The table below lists the elastic constant C44 and Poisson's ratio of 7 crystals that contain tantalum, as calculated with r2SCAN in the unnamed code.

| crystal | structure | C44 (GPa) | Poisson's ratio |
|---|---|---|---|
| TaN | rock salt | 53.18 | 0.352 |
| NaTaO3 | cubic perovskite | 85.50 | 0.260 |
| TaAs | rock salt | 21.54 | 0.349 |
| KTaO3 | cubic perovskite | 107.67 | 0.234 |
| TaAgO3 | cubic perovskite | 69.08 | 0.304 |
| LiTaO3 | cubic perovskite | 74.94 | 0.275 |
| TaMoN2 | P-6m2 | 156.58 | 0.267 |

In general, a higher Poisson's ratio goes together with a lower elastic constant C44 in this set, although the relation is not strict. The tendency does not hold for TaN and TaAs. With a Poisson's ratio of 0.352, TaN exceeds TaAs (0.349) in this respect, but its elastic constant C44 of 53.18 GPa is higher than that of TaAs, which is 21.54 GPa. The elastic constant C44 ranges from 21.54 GPa for TaAs to 156.58 GPa for TaMoN2.